For 11 crystals of space group Cmmm, the table lists volume per atom and density. These are calculated values, obtained with vdW-DF-C09 in SIESTA 5.4.2. Just to be clear, the mean atomic masses are not computed results but are simply derived from the formulae.

| crystal | volume per atom (Å³) | density (g/cm³) | mean atomic mass (u) |
|---|---|---|---|
| TaNbW4 | 16.3 | 17.10 | 168 |
| CuIr | 13.3 | 16.02 | 128 |
| NiCu | 10.9 | 9.34 | 61 |
| Ti2Al6CuPt3 | 14.7 | 8.53 | 76 |
| Al8CoRh2IrRu4 | 13.2 | 8.47 | 67 |
| Ba2SrHf3O9 | 14.3 | 8.08 | 69 |
| HfTi3N4 | 10.0 | 7.86 | 47 |
| Ba2SrSn3O9 | 14.2 | 6.73 | 57 |
| GeSnO4 | 11.1 | 6.34 | 43 |
| SiGeO4 | 8.8 | 5.18 | 27 |
| FeCoF4 | 11.6 | 4.54 | 32 |

TaNbW4 has the largest volume per atom in the table, at 16.3 Å³, and SiGeO4 the smallest, at 8.8 Å³. The table suggests that the volume per atom tends to be larger in crystals whose mean atomic mass is higher, at least as a rule.

There are exceptions, such as CuIr compared with Ba2SrHf3O9. The mean atomic mass is higher for CuIr, at 128 u rather than 69 u, and yet the volume per atom is smaller, at 13.3 Å³ rather than 14.3 Å³. There's a further case with NiCu and FeCoF4. Of the two, NiCu has the higher mean atomic mass, 61 u compared with 32 u, but its volume per atom of 10.9 Å³ is smaller than the 11.6 Å³ of FeCoF4.